### Fermi velocity, volume per atom and density for a set of crystals that contain arsenic

For 12 crystals that contain arsenic I computed the Fermi velocity, volume per atom and density with PBE in Quantum ESPRESSO, and the results are collected in the table below. The mean atomic mass does not depend on the calculations at all, as it is fixed by the formula.

\begin{tabular}{lrrrrr}
\hline
crystal & structure & mean Fermi velocity (×10⁵ m/s) & volume per atom (Å³) & density (g/cm³) & mean atomic mass (u) \\
\hline
ZrHfAsC & P3m1 & 2.98 & 16.32 & 9.070 & 89.2 \\
CoNiAs2 & P-3m1 & 4.39 & 14.21 & 7.812 & 66.9 \\
Hg2AsF & R3m & 4.58 & 26.82 & 7.664 & 123.8 \\
In2SbAs & C222 & 9.59 & 25.88 & 6.838 & 106.6 \\
BAs & rock salt & 12.39 & 12.35 & 5.764 & 42.9 \\
CdHgAsCl & P3m1 & 2.97 & 31.77 & 5.533 & 105.8 \\
Sb2AsN & P-4m2 & 4.49 & 25.04 & 5.511 & 83.1 \\
ZnGeAsN & P3m1 & 4.16 & 17.28 & 5.452 & 56.7 \\
Sb2AsP & R3m & 3.81 & 28.74 & 5.047 & 87.4 \\
GaSbAs2 & P-4m2 & 5.14 & 29.04 & 4.879 & 85.3 \\
TiAs & zinc blende & 2.66 & 23.91 & 4.264 & 61.4 \\
AlAs & P6\_3/mmc & 4.60 & 22.62 & 3.740 & 51.0 \\
\hline
\end{tabular}

The Fermi velocity is highest for BAs, at 12.39 ×10⁵ m/s, and lowest for TiAs, at 2.66 ×10⁵ m/s. In this table the mean atomic mass and the Fermi velocity show no clear relation to each other. For In2SbAs and CdHgAsCl the mean atomic mass is practically the same (106.6 u and 105.8 u), whereas the Fermi velocity comes out at 9.59 ×10⁵ m/s and 2.97 ×10⁵ m/s respectively. Keep in mind that this kind of calculation says nothing about whether every one of these crystals can be made. Some are known only on paper.